Calculated volume per atom and density of states near the Fermi level, crystals that contain arsenic

Calculated values of volume per atom and density of states near the Fermi level for 14 crystals that contain arsenic are given below. All runs used LDA in GPAW.

```
crystal    structure  volume per atom (Å³)  DOS within 0.2 eV of the Fermi level (states/eV per atom)
In2BAsP2       I-4m2                20.248                                                      0.065
NbAs2           C2/m                17.349                                                      0.098
AlAs       NiAs type                17.669                                                      0.196
GaBAsN          P3m1                13.589                                                      0.217
Cu3AsSe4       I-42m                20.413                                                      0.310
Cu3PdAs2       P-4m2                13.956                                                      0.344
Cu3AsSe4       P-43m                20.472                                                      0.375
NiAs2           Pnnm                15.581                                                      0.399
TaAsCl         P-6m2                18.854                                                      0.440
Ba2SbAsS6      Fm-3m                23.427                                                      0.464
CaFe2As2      I4/mmm                15.345                                                      0.481
NiAs       NiAs type                13.517                                                      0.546
BaPdAs         P-6m2                24.719                                                      0.650
WAsI           P-6m2                20.406                                                      0.737
```

The density of states near the Fermi level was highest for WAsI (0.737 states/eV per atom) and lowest for In2BAsP2 (0.065 states/eV per atom). In this table, knowing the volume per atom of a crystal said little about its density of states near the Fermi level. Similar volume per atom did not mean similar density of states near the Fermi level here. For Cu3AsSe4 (P-43m) and WAsI the volume per atom was 20.472 Å³ and 20.406 Å³, while the density of states near the Fermi level was 0.375 states/eV per atom and 0.737 states/eV per atom.